# Table of density of states near the Fermi level, distance to the site's neighbours and change in volume per atom for point defects in crystals that contain tungsten

We calculated the density of states near the Fermi level, distance to the site's neighbours and change in volume per atom of 10 point defects in crystals that contain tungsten. The method was PBE+D3(BJ), and the program was GPAW.

```
crystal    crystal structure                      defect  DOS within 0.4 eV of the Fermi level (states/eV per atom)  mean distance to neighbours (Å)  change in volume (%)
VWO4                   P-6m2   F-doped, cell of 24 atoms                                                      0.265                             2.12                 0.350
NbWS4                  P-6m2                       25% P                                                      0.180                             2.30                 0.541
ReWMo2S8                Pmm2                     12.5% P                                                      0.351                             2.42                -3.361
TaWSe2S2                P3m1   V-doped, cell of 24 atoms                                                      0.321                             2.45                -1.191
TaWSe3S                 P3m1                      25% Nb                                                      0.472                             2.53                 0.881
NbWSe2S2                P3m1  As-doped, cell of 24 atoms                                                      0.415                             2.57                 0.326
NbWSe4                 P-3m1  As-doped, cell of 36 atoms                                                      0.417                             2.59                -0.453
WMoTe2S2                  Pm                      25% Sb                                                      0.370                             2.73                 1.210
TaWMo2Se8              P-6m2                      25% Sb                                                      0.263                             2.77                 2.873
WTe2                  Pmn2_1                    12.5% Sb                                                      0.299                             2.82                -1.745
```

TaWMo2Se8 with 25% Sb has the largest change in volume per atom in the table, 2.873 %. ReWMo2S8 with 12.5% P has the smallest, -3.361 %. We see no clear link between the change in volume per atom and the distance to the site's neighbours in these data.